## Comparison of sodium-doped crystals by distance to the site's neighbours and change in volume per atom

We calculate distance to the site's neighbours and change in volume per atom for 6 sodium-doped crystals with SevenNet-l3i5+D3(BJ), using SevenNet 0.13.0, and list them below.

| crystal | crystal structure | defect | mean distance to neighbours (Å) | change in volume (%) |
|---|---|---|---|---|
| Sr2LiCoN2 | P4_2/mnm | Na-doped, cell of 24 atoms | 2.196 | 1.700 |
| Li2ScInO4 | I-4m2 | Na-doped, cell of 32 atoms | 2.259 | 2.217 |
| Li2TaNbO6 | R3 | Na-doped, cell of 40 atoms | 2.309 | 1.976 |
| MgCl2 | CdI2 type | Na-doped, cell of 27 atoms | 2.707 | 6.700 |
| LiBiCl6 | R-3 | Na-doped, cell of 32 atoms | 2.768 | 3.126 |
| MgCdHgTe3 | P3m1 | Na-doped, cell of 24 atoms | 2.893 | 1.385 |

The change in volume per atom is largest for Na-doped MgCl2, at 6.700 %, and smallest for Na-doped MgCdHgTe3, at 1.385 %. Knowing the distance to the site's neighbours of a crystal here says little about its change in volume per atom.